Calculated refractive index, volume per atom and Young's modulus of crystals of space group Cmmm

Using VASP at the PBEsol level, we obtain the refractive index, volume per atom and Young's modulus of 16 crystals of space group Cmmm, listed in the table.

```
crystal    long-wavelength refractive index  volume per atom (Å³)  Young's modulus (GPa)
SiGe2SnO8                             2.059                   9.7                 328.46
SnSiO4                                2.019                  10.0                 328.51
HfSi2SnO8                             2.050                  10.0                 337.27
HfSiO4                                2.078                  10.1                 351.69
ZrSiO4                                2.142                  10.3                 325.16
Hf2SiGeO8                             2.127                  10.5                 322.41
ZrGe2SnO8                             2.175                  11.0                 270.64
ZrSnO4                                2.173                  12.5                 237.01
ZrHfO4                                2.221                  12.5                 261.39
YNbO4                                 2.309                  13.1                 203.87
YTaO4                                 2.217                  13.1                 210.09
Mg3ZnS2O2                             2.279                  13.7                 155.14
BaSrHf2O6                             2.141                  13.9                 256.34
NbBiO4                                2.814                  14.0                 163.13
Y4TeSeO4                              2.602                  17.9                 103.10
Li6IBrCl4                             1.830                  18.7                  45.97
```

The Young's modulus spans from 45.97 GPa for Li6IBrCl4 to 351.69 GPa for HfSiO4. The volume per atom and the Young's modulus tend to run in opposite directions: where the volume per atom is larger, the Young's modulus is usually lower.

HfSiO4 departs from this tendency. Its volume per atom is larger than that of SiGe2SnO8 (10.1 Å³ against 9.7 Å³), but its Young's modulus is higher (351.69 GPa against 328.46 GPa). BaSrHf2O6 and YNbO4 also depart from the tendency. BaSrHf2O6 has the larger volume per atom of the two, at 13.9 Å³ against 13.1 Å³, yet its Young's modulus of 256.34 GPa is higher than the 203.87 GPa of YNbO4. The 6 crystals that contain silicon have a mean Young's modulus of 332.25 GPa, and the others have one of 190.67 GPa.